### Computed minimum direct gap and mean nearest-neighbour distance for films with (010) faces that contain sulfur

This memo covers 13 films with (010) faces that contain sulfur. Their minimum direct gap and mean nearest-neighbour distance come from PBE calculations run in GPAW and are given in the table that follows.

```json
[
  {"crystal": "Na2LaLuS4(010)", "crystal structure": "C2/m", "film": "10.1 Å", "minimum direct gap (eV)": 2.11, "mean nearest-neighbour distance (Å)": 2.72},
  {"crystal": "Ge4SnTe4S(010)", "crystal structure": "Cm", "film": "8.4 Å", "minimum direct gap (eV)": 0.87, "mean nearest-neighbour distance (Å)": 2.71},
  {"crystal": "Na2Bi2TeS3(010)", "crystal structure": "Cm", "film": "4.2 Å", "minimum direct gap (eV)": 2.13, "mean nearest-neighbour distance (Å)": 2.63},
  {"crystal": "SnS(010)", "crystal structure": "Pnma", "film": "4.0 Å", "minimum direct gap (eV)": 1.39, "mean nearest-neighbour distance (Å)": 2.56},
  {"crystal": "Ge3TeSeS(010)", "crystal structure": "Cm", "film": "4.0 Å", "minimum direct gap (eV)": 1.16, "mean nearest-neighbour distance (Å)": 2.54},
  {"crystal": "Cd4SeS3(010)", "crystal structure": "Cm", "film": "10.6 Å", "minimum direct gap (eV)": 1.60, "mean nearest-neighbour distance (Å)": 2.53},
  {"crystal": "Ge2TeS(010)", "crystal structure": "Cm", "film": "6.0 Å", "minimum direct gap (eV)": 1.03, "mean nearest-neighbour distance (Å)": 2.51},
  {"crystal": "Li2ScBiS4(010)", "crystal structure": "C2/m", "film": "9.5 Å", "minimum direct gap (eV)": 1.36, "mean nearest-neighbour distance (Å)": 2.49},
  {"crystal": "AgBiS(010)", "crystal structure": "Pnma", "film": "6.6 Å", "minimum direct gap (eV)": 0.73, "mean nearest-neighbour distance (Å)": 2.47},
  {"crystal": "HfTiS4(010)", "crystal structure": "Pc", "film": "12.4 Å", "minimum direct gap (eV)": 1.00, "mean nearest-neighbour distance (Å)": 2.40},
  {"crystal": "ZrTiS4(010)", "crystal structure": "P2_1/m", "film": "7.5 Å", "minimum direct gap (eV)": 1.12, "mean nearest-neighbour distance (Å)": 2.34},
  {"crystal": "Zn2BeTeS2(010)", "crystal structure": "Imm2", "film": "5.9 Å", "minimum direct gap (eV)": 1.54, "mean nearest-neighbour distance (Å)": 2.29},
  {"crystal": "ZrHfSO3(010)", "crystal structure": "–", "film": "10 Å, S at the surface", "minimum direct gap (eV)": 2.42, "mean nearest-neighbour distance (Å)": 2.18}
]
```

No clear trend links mean nearest-neighbour distance to minimum direct gap in this set of crystals. Na2LaLuS4(010) and Ge4SnTe4S(010) have nearly the same mean nearest-neighbour distance (2.72 Å and 2.71 Å), but clearly different minimum direct gap: 2.11 eV against 0.87 eV. The largest minimum direct gap in the table belongs to ZrHfSO3(010), and the smallest minimum direct gap belongs to AgBiS(010). For the 3 crystals that contain germanium, the mean minimum direct gap comes to 1.02 eV. For all others it comes to 1.54 eV.